For this table we took 12 crystals that contain selenium and ran GLLB-SC calculations in GPAW to get their minimum direct gaps. The structures we used had already been relaxed with PBEsol, a different method from the one used here. The mean atomic mass column came from the formulas, not from the calculations.

```
crystal      structure  mean atomic mass (u)  minimum direct gap (eV)
MgZn2SeS2        I-4m2                    50                     3.56
MgZnSeS            R3m                    50                     3.42
CdPbSe2            R3m                   119                     2.66
Ga2Se3          P6_122                    75                     2.23
Cd5PbTeSe5          Cm                   108                     2.13
ZnPb2Se3          P3m1                   119                     2.09
BaZnTeSe           R3m                   102                     2.05
ZnCdSeS           Pmm2                    72                     2.05
Mg3Cd3Se2S4         Cm                    58                     1.62
RuSe2             Pa-3                    86                     1.26
Ga2CuAgSe4         I-4                    78                     0.97
ZnCd2HgSe4       P-4m2                   101                     0.87
```

Between mean atomic mass and minimum direct gap we found no clear relation in this table.